**Computed values of band gaps for crystals of four elements**

I used VASP with r2SCAN to calculate the band gaps for 8 crystals of four elements. The table gives the values I obtained. All structures were taken from an earlier relaxation with PBEsol. The mean atomic mass in the table is not a result of my calculations. It follows directly from the formula of each crystal.

```
crystal      structure  band gap (eV)  mean atomic mass (u)
LaAl2BiO6        P-3m1           2.58                  49.8
Ba2SrPb3O9        Cmmm           0.00                  75.2
BaSrTi2O6          R3m           2.49                  41.7
HfSnPb2O6         Amm2           2.83                  80.8
Bi2Sb2Te3S3         Cm           0.21                 114.0
BaHfTi2O6       P4/mmm           0.00                  50.8
Y2TiSnO6           R32           0.94                  44.0
BaTi2SnO6         Pmm2           1.59                  44.8
```

I could not find any clear relation between the band gap and the mean atomic mass in this table.

These results do not show that each crystal can be made. Some of them exist only on paper.